This table holds the shear modulus, minimum optical phonon frequency and bulk modulus for 9 crystals that contain indium. None of it is measured: the numbers were computed with PET-OMat-S, using UPET.

```
crystal       structure  shear modulus (GPa)  min. optical phonon at Γ (cm⁻¹)  bulk modulus (GPa)
Sc3InN4          P4/mmm               124.66                           117.83               182.3
In2Co3Pd3Sb2       Pmm2                30.79                            34.61               108.5
InTlAsP            Pmm2                24.04                            42.18                46.1
YZnIn              Imma                31.64                            35.71                60.3
Ga4In3Sb7           R3m                21.36                            21.25                39.2
In4SbAsP2            Pm                25.33                            33.31                47.1
Al2GaInSb4           Pm                23.91                            32.56                43.5
AlIn5Sb3As3        P3m1                20.39                            23.14                42.3
Al3In3As4P2          Cm                33.47                            46.92                60.5
```

There is a rough trend in the table: a higher minimum optical phonon frequency mostly comes with a higher shear modulus. For InTlAsP and In2Co3Pd3Sb2 the rule breaks down. The minimum optical phonon frequency is 42.18 cm⁻¹ for InTlAsP and 34.61 cm⁻¹ for In2Co3Pd3Sb2, while the shear modulus is 24.04 GPa for InTlAsP and 30.79 GPa for In2Co3Pd3Sb2, so the shear modulus of InTlAsP is lower.